Table of minimum optical phonon frequency, mean nearest-neighbour distance and birefringence for crystals that contain lanthanum

The table lists 9 crystals that contain lanthanum. For each, it gives the minimum optical phonon frequency, mean nearest-neighbour distance and birefringence. The values were calculated with r2SCAN in the unnamed plane-wave code.

| crystal | structure | min. optical phonon at Γ (cm⁻¹) | mean nearest-neighbour distance (Å) | birefringence, extraordinary less ordinary index |
|---|---|---|---|---|
| LaNbO4 | I4_1/a | 88 | 1.97 | −0.049 |
| Ba2LaSbO6 | Fm-3m | −110 | 2.24 | 0.000 |
| LaYAl2O6 | R32 | −83 | 1.99 | −0.033 |
| LaYO3 | P-3m1 | 71 | 2.35 | −0.028 |
| LaCuO2 | P6_3/mmc | 30 | 1.96 | −0.134 |
| LaAlO3 | R-3c | 32 | 2.03 | −0.012 |
| La2CdSiO6 | R-3 | 89 | 1.97 | −0.072 |
| La2AlInO6 | R-3 | 47 | 2.03 | −0.075 |
| Cs2LiLaCl6 | Fm-3m | 27 | 2.85 | 0.000 |

A higher birefringence generally went with a larger mean nearest-neighbour distance. This was a tendency, not a strict rule. An exception appeared with LaNbO4. Its birefringence of -0.049 exceeded the -0.075 of La2AlInO6. Its mean nearest-neighbour distance of 1.97 Å was nonetheless smaller than that of La2AlInO6, which was 2.03 Å. The table listed imaginary frequencies as negative numbers. So each negative entry pointed to an instability. The structure was not stable in this form. Not all of these crystals are known to be makeable. Some exist only as calculations.